## Computed electron affinity, minimum direct gap and ionisation energy for films with (010) faces

For 11 films with (010) faces, the table gives the electron affinity, minimum direct gap and ionisation energy as calculated with PBE in Quantum ESPRESSO 7.5.

```
crystal            crystal structure                    film  electron affinity (eV)  minimum direct gap (eV)  ionisation energy (eV)
GeSn(010)                       Imm2         6.6 Å, H-capped                     3.8                      0.9                     4.6
ZrGeO4(010)                   P2_1/m                   5.6 Å                     3.6                      3.4                     7.0
YSc3Ga2In3N9(010)                  –  7 Å, Ga at the surface                     4.3                      0.5                     4.7
Ta2O5(010)                      Cmmm                   6.6 Å                     3.7                      3.0                     5.6
AlGa2N3(010)                    Imm2                  19.1 Å                     3.8                      2.1                     5.9
ZnSb(010)                       Pbca                   7.8 Å                     4.3                      0.8                     4.5
Ga2In3As5(010)                    Cm                   4.2 Å                     3.7                      1.6                     5.1
SiGe(010)                       Pmm2        13.9 Å, H-capped                     3.5                      1.0                     4.5
GaCuSeS(010)                      Cc                   3.9 Å                     3.7                      2.0                     5.6
AlIn2Cu3O6(010)                 C2/m                  14.4 Å                     3.9                      0.3                     4.1
Sc4AlInN6(010)                  Pmmn                   9.4 Å                     2.3                      1.2                     3.5
```

A higher ionisation energy mostly goes with a larger minimum direct gap. One exception is YSc3Ga2In3N9(010), whose ionisation energy (4.7 eV) is higher than that of Sc4AlInN6(010) (3.5 eV) while its minimum direct gap (0.5 eV) is smaller than that of Sc4AlInN6(010) (1.2 eV). Crystals that contain indium (4 in the table) average 4.3 eV in ionisation energy, the others 5.4 eV. The ionisation energy is highest for ZrGeO4(010) (7.0 eV) and lowest for Sc4AlInN6(010) (3.5 eV).